### Substitution energy, change in volume per atom and distance to the site's neighbours of point defects in crystals that contain titanium

For this part of the report, 15 point defects in crystals that contain titanium were calculated with PET-MAD-S 1.6 in UPET, and their substitution energy, change in volume per atom and distance to the site's neighbours are given in the table.

```
crystal     crystal structure                                                                defect  substitution energy (eV)  change in volume (%)  mean distance to neighbours (Å)
TiAu                   P4/nmm                                            Zn-doped, cell of 32 atoms                     0.592                −0.468                             2.97
Ti                        fcc                                            Zn-doped, cell of 27 atoms                    −0.703                −1.755                             2.92
BaTiO3                    R3m  Rb-doped, −1.6% biaxial strain in the (0001) plane, cell of 35 atoms                     4.063                 0.115                             2.88
Ti6Ga2C                P4/mmm                                            Ta-doped, cell of 36 atoms                     0.313                 0.227                             2.86
TiTaAl4                  Amm2                                            Nb-doped, cell of 36 atoms                    −0.324                 0.041                             2.84
TiAl2                I4_1/amd                                            Nb-doped, cell of 24 atoms                     0.209                 0.183                             2.83
Ti4Nb3Al9              P4/mmm                                             V-doped, cell of 32 atoms                     0.730                −0.781                             2.80
HfTiSi4                  F222                                             W-doped, cell of 36 atoms                     0.850                −0.667                             2.73
TiW7                     P2/m                                             V-doped, cell of 32 atoms                     0.077                −0.476                             2.72
HfTiSi2                Pmn2_1                                            Ge-doped, cell of 32 atoms                     0.373                 0.440                             2.66
Ti3Se4                 P6_3/m                                            Hf-doped, cell of 28 atoms                    −0.111                 1.333                             2.65
ZrTiC2                   R-3m                                             Y-doped, cell of 28 atoms                     2.074                 1.429                             2.40
Ti8C5                    R-3m                                             P-doped, cell of 26 atoms                     0.374                 3.723                             2.32
TiN                    I4/mmm   F-doped, +0.75% biaxial strain in the (001) plane, cell of 32 atoms                    −0.310                 0.543                             2.30
ZrHf2Ti2N5               C2/m                                            Mo-doped, cell of 30 atoms                     3.112                 0.258                             2.25
```

Crystals with a larger distance to the site's neighbours tended to have a smaller change in volume per atom. An exception to this was Ta-doped Ti6Ga2C: its distance to the site's neighbours (2.86 Å) was larger than that of V-doped TiW7 (2.72 Å), but its change in volume per atom (0.227 %) was larger than that of V-doped TiW7 (−0.476 %).

A second departure from the tendency appeared for Rb-doped BaTiO3 against V-doped Ti4Nb3Al9. The larger distance to the site's neighbours belonged to Rb-doped BaTiO3 (2.88 Å, compared with 2.80 Å for V-doped Ti4Nb3Al9), but the change in volume per atom we calculated for Rb-doped BaTiO3 (0.115 %) is larger than that for V-doped Ti4Nb3Al9 (−0.781 %). The mean change in volume per atom was 1.793 % for the 3 crystals that contain carbon and −0.103 % for the remaining ones. P-doped Ti8C5 had the largest change in volume per atom of all the crystals, 3.723 %, whereas the change in volume per atom of Zn-doped Ti was the smallest, −1.755 %. All defects were treated as neutral. Their energies referred to atoms exchanged with the pure elements.